Table of minimum direct gaps for crystals that contain silicon

The values in the table are computed ones: the minimum direct gaps of 8 crystals that contain silicon, from revPBE runs in Quantum ESPRESSO 7.5. We did not relax the structures with the same method. They had been relaxed with r2SCAN before these calculations. We list the mean atomic mass as well, but it is fixed by the formula and not computed in these runs.

| crystal | structure | mean atomic mass (u) | minimum direct gap (eV) |
|---|---|---|---|
| SiGeO4 | F-43m | 27.45 | 4.5 |
| SiO2 | P4_12_12 | 20.03 | 6.0 |
| TiSiO4 | F-43m | 23.32 | 4.3 |
| Si3Ge3N8 | P31c | 29.59 | 3.8 |
| ZrSiO4 | F-43m | 30.55 | 5.1 |
| Hf3Si3N8 | P31c | 52.27 | 2.7 |
| SnSiO4 | F-43m | 35.13 | 3.1 |
| SnSiO4 | P2_1/c | 35.13 | 2.3 |

A smaller minimum direct gap is usually found in the crystals with a higher mean atomic mass, although not in every case. Compare ZrSiO4 with TiSiO4. Although ZrSiO4 has a higher mean atomic mass (30.55 u versus 23.32 u), its minimum direct gap is larger (5.1 eV versus 4.3 eV). In the minimum direct gap column the two ends are SiO2 and SnSiO4 (P2_1/c): SiO2 has the largest minimum direct gap with 6.0 eV, and SnSiO4 (P2_1/c) the smallest minimum direct gap with 2.3 eV.